We calculated the Poisson's ratio, Debye temperature and elastic constant C13 of 14 crystals of space group I4/mmm with SevenNet-l3i5, using SevenNet 0.13.0, and collect the values below.

```
crystal     Poisson's ratio  elastic Debye temperature (K)  C13 (GPa)
Sn                   0.4689                           71.3       43.1
La2AsO2              0.2813                          256.5       18.7
Ni2IrSi6             0.4295                          277.6      163.1
Eu3In2O5F2           0.3566                          292.6       75.9
InNi3                0.3569                          324.3      138.8
AlIr7                0.3552                          324.3      287.7
Ni4Ir5               0.3160                          351.4      205.8
Al6Co                0.3798                          383.9       76.3
Al4CoNiRu2           0.3528                          428.5      145.1
Na2BeO2              0.2941                          452.5       24.1
TaNb2C3              0.2741                          601.2      133.1
Sc2GaN3              0.2499                          722.5      144.6
Sc4GaN5              0.2378                          761.7      129.7
Sc4AlN5              0.2263                          854.9      122.3
```

The elastic constant C13 is highest for AlIr7 at 287.7 GPa and lowest for La2AsO2 at 18.7 GPa. Sorting the crystals by Debye temperature gives no recognizable pattern in the elastic constant C13. Crystals that contain iridium (3 in the table) reach a mean elastic constant C13 of 218.9 GPa, compared with 95.6 GPa for the rest.